Table of films with (11-20) faces with their electron affinity, ionisation energy and minimum direct gap

Each row of the table belongs to one of 7 films with (11-20) faces and shows its electron affinity, ionisation energy and minimum direct gap, as VASP 6.6.1 calculates them with LAK. LDA provides the relaxed crystal structures that these calculations start from.

```
crystal,crystal structure,film,electron affinity (eV),ionisation energy (eV),minimum direct gap (eV)
Li3Sb(11-20),P6_3/mmc,11.4 Å,3.178,4.32,1.2
AlBAs2(11-20),R3m,5.5 Å,3.663,4.41,0.8
CaZrO3(11-20),P3m1,7.1 Å,0.905,4.78,4.0
CdPbTeSe(11-20),R3m,8.5 Å,3.559,4.86,1.6
Zn2TeSe(11-20),P3m1,8.2 Å,2.997,5.68,2.7
Zn3Cd2Se2S3(11-20),R3m,5.9 Å,3.506,6.22,2.7
NaCNO(11-20),R3m,6.9 Å,1.440,6.49,5.1
```

The minimum direct gap ranges from 0.8 eV for AlBAs2(11-20) to 5.1 eV for NaCNO(11-20). Crystals with a larger minimum direct gap mostly have a smaller electron affinity. CdPbTeSe(11-20) runs against this tendency: its minimum direct gap is larger than that of Li3Sb(11-20) (1.6 eV against 1.2 eV), yet its electron affinity is larger (3.559 eV against 3.178 eV).